Here are 8 films that contain silicon. Their ionisation energy, surface energy relative to the bulk and H2 and minimum direct gap were calculated with LDA in CP2K 2026.2.

| crystal | crystal structure | film | ionisation energy (eV) | surface energy against bulk and H2 (J/m²) | minimum direct gap (eV) |
|---|---|---|---|---|---|
| SiC(10-10) | P6_3mc | 8.0 Å, H-capped | 5.0 | −0.29 | 2.80 |
| Si3Ge(100) | Fmm2 | 5.8 Å, H-capped | 5.0 | 0.06 | 1.92 |
| SiGe5(100) | I-4m2 | 6.0 Å, H-capped | 4.3 | 0.14 | 1.49 |
| Si3Sn(100) | Pmma | 4.0 Å, H-capped | 4.8 | 0.01 | 1.42 |
| SiGe(110) | zinc blende | 7.9 Å, H-capped | 4.4 | 0.06 | 1.22 |
| SiGe2Sn(110) | I-42d | 8.4 Å, H-capped | 4.4 | 0.17 | 1.18 |
| SiGe4(100) | C2/m | 17.1 Å, H-capped | 4.3 | 0.18 | 0.95 |
| Si2Ge3Sn(010) | Imm2 | 18.0 Å, H-capped | 4.0 | 0.09 | 0.50 |

SiGe4(100) tops the table in surface energy relative to the bulk and H2 with 0.18 J/m², while SiC(10-10) sits at the bottom with −0.29 J/m². Crystals with a higher surface energy relative to the bulk and H2 mostly have a lower ionisation energy. Compare SiGe2Sn(110) and Si2Ge3Sn(010): the surface energy relative to the bulk and H2 of SiGe2Sn(110) is higher (0.17 J/m² against 0.09 J/m²), while its ionisation energy is higher (4.4 eV against 4.0 eV).